For 11 crystals that contain bromine, the table gives the density and volume per atom. These are calculated values, obtained with PBE in VASP. Note the difference in origin: the mean atomic mass follows from the formula, while the other values were calculated.

```
crystal,structure,mean atomic mass (u),density (g/cm³),volume per atom (Å³)
In2Hg2IBr3,P4/mmm,125,4.46,46.44
CsNdBr4,P4/mmm,99,2.78,59.45
In2TeBr4,P6mm,97,3.61,44.50
PrInBr4,I4/mmm,96,4.07,39.11
CsCrBr3,cubic perovskite,85,4.57,30.89
MoBr3,Fm-3m,84,6.62,21.04
RbBr,I4mm,83,3.19,43.04
WBr4F2,I4/mmm,77,3.81,33.75
CoBr4,I4/mmm,76,4.63,27.15
K3SBr,Pm-3m,46,1.79,42.41
Ti4HBr,F-43m,45,4.06,18.57
```

The volume per atom is largest for CsNdBr4, at 59.45 Å³, and smallest for Ti4HBr, at 18.57 Å³. On the whole, the volume per atom is larger where the mean atomic mass is higher, although this is a tendency and not a strict rule. MoBr3 and K3SBr go against this. Although MoBr3 has the higher mean atomic mass of the two (84 u and 46 u), its volume per atom of 21.04 Å³ is smaller than the 42.41 Å³ of K3SBr. MoBr3 and RbBr have nearly the same mean atomic mass, 84 u and 83 u, but clearly different volumes per atom: 21.04 Å³ and 43.04 Å³.